## Crystals of three elements compared by Fermi velocity and formation energy

Using VASP with r2SCAN, we calculated the Fermi velocity and formation energy of 10 crystals of three elements. Here are the numbers. We list the mean atomic mass for reference. It is taken from the formula rather than computed.

| crystal | mean Fermi velocity (×10⁵ m/s) | mean atomic mass (u) | formation energy (eV/atom) |
|---|---|---|---|
| MgSiN2 (P-6m2) | 2.0 | 20.1 | 0.3846 |
| CuAgSn (R3m) | 9.8 | 96.7 | 0.2295 |
| TlAgTe2 (I-4m2) | 8.5 | 141.9 | −0.0527 |
| TaNbP2 (Pmm2) | 3.7 | 84.0 | −1.0516 |
| TaCrN2 (P4/mmm) | 6.5 | 65.2 | −0.9530 |
| GaInSe2 (R-3m) | 5.7 | 85.6 | −0.4729 |
| MgTi2Ga (I-4m2) | 1.8 | 47.4 | −0.1031 |
| Pt2SeO (P4/mmm) | 7.5 | 121.3 | 0.3444 |
| HgRuP2 (R3m) | 4.0 | 90.9 | 0.0921 |
| RbIrS2 (R-3m) | 2.4 | 85.5 | −0.5090 |

As a rule of thumb for this table, the higher the mean atomic mass, the higher the Fermi velocity, although the trend is not strict. The trend does not hold for HgRuP2 and TaCrN2. The mean atomic mass is 90.9 u for HgRuP2 and 65.2 u for TaCrN2, while the Fermi velocity is 4.0 ×10⁵ m/s for HgRuP2, which is lower than the 6.5 ×10⁵ m/s of TaCrN2. The highest Fermi velocity in the table belongs to CuAgSn (9.8 ×10⁵ m/s), and the lowest to MgTi2Ga (1.8 ×10⁵ m/s). For GaInSe2 the mean atomic mass is 85.6 u and for RbIrS2 it is 85.5 u, which is nearly the same. The Fermi velocities differ clearly, though, at 5.7 ×10⁵ m/s and 2.4 ×10⁵ m/s.